Calculated defect formation energy and maximum gap near the Fermi level for 10 cadmium vacancies follow. Method: PBEsol, program: GPAW 26.7.0.

| crystal | crystal structure | defect | defect formation energy (eV) | max. gap near the Fermi level (eV) |
|---|---|---|---|---|
| ZnCd6S7 | Cm | Cd vacancy (site 4 of 6), cell of 27 atoms | 3.98 | 1.233 |
| Cd2SnO4 | Pbam | Cd vacancy, cell of 27 atoms | 4.55 | 0.879 |
| CdBiBrO2 | P2_1/m | Cd vacancy, cell of 29 atoms | 4.63 | 2.306 |
| MgCdTe2 | P3m1 | Cd vacancy, cell of 35 atoms | 2.87 | 1.345 |
| MgCdCl4 | – | Cd vacancy, sheet, cell of 23 atoms | 5.09 | 2.414 |
| CdPbSe2 | R-3m | Cd vacancy, cell of 27 atoms | 1.79 | 0.594 |
| MgZn2CdO4 | Pm | Cd vacancy, cell of 31 atoms | 4.68 | 1.040 |
| AlInCdO4 | Cm | Cd vacancy, −1.6% biaxial strain in the (11-20) plane, cell of 27 atoms | 4.95 | 1.354 |
| CdTe | I-4m2 | Cd vacancy, +0.75% biaxial strain in the (001) plane, cell of 31 atoms | 1.64 | 0.703 |
| Cd6Se5S | P3m1 | Cd vacancy (site 6 of 6), cell of 35 atoms | 3.42 | 0.484 |

Defect formation energy and maximum gap near the Fermi level tend to rise together: where defect formation energy is higher, maximum gap near the Fermi level is usually larger. Compare the Cd vacancy in Cd2SnO4 and the Cd vacancy in MgCdTe2: defect formation energy is 4.55 eV and 2.87 eV, maximum gap near the Fermi level is 0.879 eV and 1.345 eV. So the Cd vacancy in Cd2SnO4 has the higher defect formation energy but the smaller maximum gap near the Fermi level. Mean defect formation energy: 4.70 eV for the 4 crystals that contain oxygen, 3.13 eV for the rest.